# Crystals that contain caesium compared by density, transverse speed of sound and mean nearest-neighbour distance

Calculations with PET-MAD-S 1.6+D3(BJ) in UPET gave the density, transverse speed of sound and mean nearest-neighbour distance of the 7 crystals that contain caesium in this table. The formula alone fixes the mean atomic mass, so it is not a result of the calculations.

| crystal | mean atomic mass (u) | density (g/cm³) | transverse speed of sound (km/s) | mean nearest-neighbour distance (Å) |
|---|---|---|---|---|
| CsHgSb (P6_3/mmc) | 151.75 | 6.3 | 1.55 | 3.21 |
| Cs2HgTe2 (Pbam) | 144.32 | 5.0 | 0.98 | 3.11 |
| CsRbSnF6 (P3m1) | 50.12 | 4.7 | 1.80 | 2.20 |
| Cs2SnF6 (Fm-3m) | 55.39 | 4.4 | 2.06 | 2.25 |
| Cs4RbCa2As3 (I4/mmm) | 92.20 | 4.0 | 1.79 | 3.44 |
| Cs3Rb2Ca2As3 (Imm2) | 87.46 | 3.9 | 1.82 | 3.41 |
| CsRbSnCl6 (F-43m) | 61.09 | 3.5 | 1.58 | 2.71 |

- Cs2SnF6 has the highest transverse speed of sound in the table, 2.06 km/s. Cs2HgTe2 has the lowest transverse speed of sound, 0.98 km/s.
- Where the mean atomic mass is higher, the transverse speed of sound tends to be lower.
- Compare CsHgSb and Cs2HgTe2: CsHgSb has the higher mean atomic mass (151.75 u, 144.32 u), but the higher transverse speed of sound (1.55 km/s, 0.98 km/s).